### Comparing mean nearest-neighbour distance and layer spacing among sheets that contain molybdenum

The table below lists the mean nearest-neighbour distance and layer spacing of 13 sheets that contain molybdenum. All values were calculated with SevenNet-0+D3(BJ) in SevenNet 0.13.0.

| crystal | form | mean nearest-neighbour distance (Å) | layer spacing (Å) |
|---|---|---|---|
| MoTeSe | 4 layers | 2.603 | 6.709 |
| Mo2TeSeS2 | 2 layers | 2.474 | 6.578 |
| MoSe2 | 2 layers | 2.533 | 6.383 |
| MoTeS | 3 layers | 2.512 | 6.347 |
| Mo4Se5S3 | 2 layers | 2.454 | 6.256 |
| Mo2Se3S | 2 layers | 2.471 | 6.200 |
| MoSeS | 3 layers | 2.452 | 6.124 |
| W2Mo2Se3S5 | 2 layers | 2.434 | 6.081 |
| WMoSeS3 | 2 layers | 2.423 | 6.062 |
| W2MoSeS5 | 2 layers | 2.417 | 6.044 |
| MoS2 | turned 180°, S over a hollow | 2.404 | 5.990 |
| W2MoS6 | 2 layers | 2.408 | 5.988 |
| WMoS4 | 2 layers | 2.406 | 5.927 |

There is a general tendency for the mean nearest-neighbour distance to be larger where the layer spacing is larger. Not every crystal fits this picture. For Mo2TeSeS2 the layer spacing is 6.578 Å, which is larger than the 6.383 Å of MoSe2, but for MoSe2 the mean nearest-neighbour distance is 2.533 Å, and that of Mo2TeSeS2, 2.474 Å, is smaller. Of the crystals in the table, MoTeSe has the largest mean nearest-neighbour distance, 2.603 Å, and MoS2 has the smallest, 2.404 Å.